## Outward shift of the neighbours and defect formation energy of palladium vacancies

SevenNet was used with SevenNet-0 for all entries. The table holds outward shift of the neighbours and defect formation energy. It covers 14 palladium vacancies.

| crystal | crystal structure | defect | mean outward shift of neighbours (Å) | defect formation energy (eV) |
|---|---|---|---|---|
| TiPd3 | Cu3Au type | Pd vacancy, cell of 31 atoms | -0.03 | 0.636 |
| Pd2PtIrSi4 | Pm | Pd vacancy (next to 2 Pd, 2 Pt and 6 Si), cell of 31 atoms | -0.08 | 1.382 |
| PdIr2 | I4/mmm | Pd vacancy, cell of 26 atoms | -0.05 | 0.878 |
| SrPd2As2 | I4/mmm | Pd vacancy, cell of 24 atoms | -0.03 | 0.742 |
| Cu3Pd | P4/mmm | Pd vacancy, −2% biaxial strain in the (001) plane, cell of 31 atoms | -0.06 | 1.168 |
| PdPtGe2 | Pmn2_1 | Pd vacancy, cell of 31 atoms | -0.08 | 1.067 |
| Ni2Pd | P-3m1 | Pd vacancy, cell of 26 atoms | -0.03 | 1.081 |
| PdSe2 | Pa-3 | Pd vacancy, cell of 23 atoms | 0.13 | 0.913 |
| PdPt3Si4 | Pm | Pd vacancy, cell of 31 atoms | -0.09 | 1.426 |
| LaPd5 | P6/mmm | Pd vacancy (8-fold site), cell of 35 atoms | -0.11 | 0.367 |
| PdTeSe | P3m1 | Pd vacancy, cell of 26 atoms | 0.32 | 1.114 |
| Pd | fcc | Pd vacancy, cell of 26 atoms | -0.02 | 0.950 |
| Li2CdPd | Heusler | Pd vacancy, cell of 31 atoms | -0.01 | 1.073 |
| AlPd | CsCl type | Pd vacancy, cell of 31 atoms | -0.07 | -0.380 |

The outward shift of the neighbours and the defect formation energy show no clear relation in this table. Among these crystals, the Pd vacancy in PdPt3Si4 has the highest defect formation energy. The Pd vacancy in AlPd has the lowest one. 3 of the crystals contain platinum. Their mean defect formation energy is 1.292 eV. For the others it is 0.777 eV. The defect energies are for neutral defects. The reference for exchanged atoms is the pure elements.